### Table of minimum direct gaps for crystals that contain gallium

Listed here are 8 crystals that contain gallium with their minimum direct gaps. These are calculated values, obtained with SCAN in GPAW, not measurements. All structures were first relaxed with PBE+D3(BJ). Only then were the listed properties calculated, with a different method. The mean atomic mass is not a result of the calculations. It follows directly from the chemical formula.

| crystal | structure | mean atomic mass (u) | minimum direct gap (eV) |
|---|---|---|---|
| GaTe | R3m | 98.66 | 0.69 |
| GaInTeSe | R3m | 97.78 | 0.65 |
| GaInSe2 | P6_3mc | 85.62 | 0.73 |
| GaSe | P6_3/mmc | 74.35 | 1.26 |
| GaSe | P6_3mc | 74.35 | 1.18 |
| Ga3Se2S | Cm | 66.53 | 1.42 |
| Ga2SeS | P-6m2 | 62.62 | 1.35 |
| GaBPN | P-6m2 | 31.38 | 1.16 |

Broadly, the minimum direct gap moves against the mean atomic mass: a higher mean atomic mass mostly goes with a smaller minimum direct gap. One exception is GaSe (P6_3/mmc). Its mean atomic mass is higher than that of GaBPN (74.35 u against 31.38 u), yet its minimum direct gap is larger (1.26 eV against 1.16 eV). Among these crystals the minimum direct gap is largest for Ga3Se2S and smallest for GaInTeSe, with values of 1.42 eV and 0.65 eV.